### Table of mean nearest-neighbour distance, work function and density of states near the Fermi level for films with (10-10) faces

The table lists mean nearest-neighbour distance, work function and density of states near the Fermi level for 15 films with (10-10) faces, calculated at the PBE level with CP2K.

| crystal | crystal structure | film | mean nearest-neighbour distance (Å) | work function (eV) | DOS within 0.2 eV of the Fermi level (states/eV per atom) |
|---|---|---|---|---|---|
| Sc(10-10) | hcp | 14.4 Å | 3.166 | 3.54 | 2.0 |
| LuTe(10-10) | NiAs type | 10.4 Å | 2.966 | 3.41 | 0.6 |
| Ti(10-10) | hcp | 12.7 Å | 2.855 | 3.63 | 1.6 |
| Al(10-10) | hcp | 7.4 Å | 2.842 | 4.19 | 0.4 |
| ZrTi2(10-10) | P6/mmm | 16.1 Å | 2.775 | 3.45 | 1.4 |
| PtTe2(10-10) | – | 10 Å, Te at the surface | 2.699 | 4.47 | 0.4 |
| NiSb(10-10) | NiAs type | 3.4 Å | 2.586 | 4.87 | 1.3 |
| Ni3Te4I2(10-10) | – | 10 Å, I at the surface | 2.585 | 4.87 | 0.5 |
| Ni3Te4Cl2(10-10) | – | 10 Å, Cl at the surface | 2.498 | 5.62 | 0.6 |
| CoAuAs2(10-10) | P-3m1 | 13.3 Å | 2.448 | 4.73 | 0.6 |
| NiS(10-10) | NiAs type | 14.9 Å | 2.352 | 5.20 | 0.7 |
| Ta3Mo3P2N4(10-10) | – | 8 Å, P at the surface | 2.198 | 5.09 | 0.6 |
| WN(10-10) | NiAs type | 9.8 Å | 2.150 | 5.12 | 0.3 |
| TaN(10-10) | P-62m | 7.5 Å | 2.084 | 4.38 | 0.4 |
| HfTa2C3(10-10) | P-3m1 | 5.5 Å | 2.032 | 4.57 | 0.5 |

In general, the work function is smaller where the mean nearest-neighbour distance is larger. The tendency does not hold for Ni3Te4Cl2(10-10) and HfTa2C3(10-10). With a larger mean nearest-neighbour distance (2.498 Å against 2.032 Å), Ni3Te4Cl2(10-10) still has a larger work function (5.62 eV against 4.57 eV). The comparison of NiSb(10-10) with TaN(10-10) gives one more exception. Although NiSb(10-10) has the larger mean nearest-neighbour distance of the two, 2.586 Å against 2.084 Å, its work function of 4.87 eV is larger than the 4.38 eV found for TaN(10-10). The mean nearest-neighbour distances span 2.032 Å (HfTa2C3(10-10)) to 3.166 Å (Sc(10-10)).